### Density and volume per atom of crystals of space group Imm2

This entry covers 10 crystals of space group Imm2. Their density and volume per atom were calculated with LDA, using Quantum ESPRESSO. Mean atomic masses are taken from the formulas.

```json
[
  {"crystal": "AlIn2Sb2As", "mean atomic mass (u)": 95.84, "density (g/cm³)": 5.4, "volume per atom (Å³)": 29.392},
  {"crystal": "Hf3Si3As8", "mean atomic mass (u)": 87.08, "density (g/cm³)": 6.9, "volume per atom (Å³)": 20.982},
  {"crystal": "Sc2GeTe2Se2", "mean atomic mass (u)": 82.24, "density (g/cm³)": 5.5, "volume per atom (Å³)": 24.672},
  {"crystal": "Hf3Si3P8", "mean atomic mass (u)": 61.97, "density (g/cm³)": 5.4, "volume per atom (Å³)": 18.963},
  {"crystal": "FeCoNi", "mean atomic mass (u)": 57.82, "density (g/cm³)": 9.4, "volume per atom (Å³)": 10.256},
  {"crystal": "Hf3Si3N8", "mean atomic mass (u)": 52.27, "density (g/cm³)": 8.0, "volume per atom (Å³)": 10.839},
  {"crystal": "Al3SbAsP", "mean atomic mass (u)": 51.43, "density (g/cm³)": 3.6, "volume per atom (Å³)": 23.400},
  {"crystal": "SrCaZr2O6", "mean atomic mass (u)": 40.61, "density (g/cm³)": 5.2, "volume per atom (Å³)": 12.962},
  {"crystal": "SiGeSn2O8", "mean atomic mass (u)": 38.84, "density (g/cm³)": 6.4, "volume per atom (Å³)": 10.155},
  {"crystal": "SiC", "mean atomic mass (u)": 20.05, "density (g/cm³)": 3.0, "volume per atom (Å³)": 11.023}
]
```

In this table, the mean atomic mass tends to be higher where the volume per atom is larger. SrCaZr2O6 and FeCoNi do not fit the tendency. The volume per atom is 12.962 Å³ for SrCaZr2O6 and 10.256 Å³ for FeCoNi. The mean atomic mass is 40.61 u for SrCaZr2O6 and 57.82 u for FeCoNi, so the mean atomic mass of SrCaZr2O6 is lower. Hf3Si3N8 and SiC have nearly the same volume per atom, at 10.839 Å³ and 11.023 Å³. Their mean atomic mass differs clearly, at 52.27 u and 20.05 u.